# Crystals that contain oxygen: band gap and volume per atom

I calculated the band gap and volume per atom for 6 crystals that contain oxygen with r2SCAN, using the unnamed code, and list the results below. The mean atomic mass column comes from the formula alone, not from the calculations.

| crystal | mean atomic mass (u) | band gap (eV) | volume per atom (Å³) |
|---|---|---|---|
| W2CO (Cc) | 98.9 | 0.0 | 10.589 |
| Mg3Al2SnO8 (Cm) | 26.7 | 3.7 | 10.630 |
| AlInO3 (R3m) | 38.0 | 2.9 | 10.868 |
| Ba2FeMoO6 (Fm-3m) | 52.2 | 0.0 | 13.114 |
| HgO (rock salt) | 108.3 | 0.0 | 14.321 |
| TaNbO5 (I4mm) | 50.6 | 1.8 | 18.812 |

Crystals with a higher mean atomic mass mostly have a smaller band gap.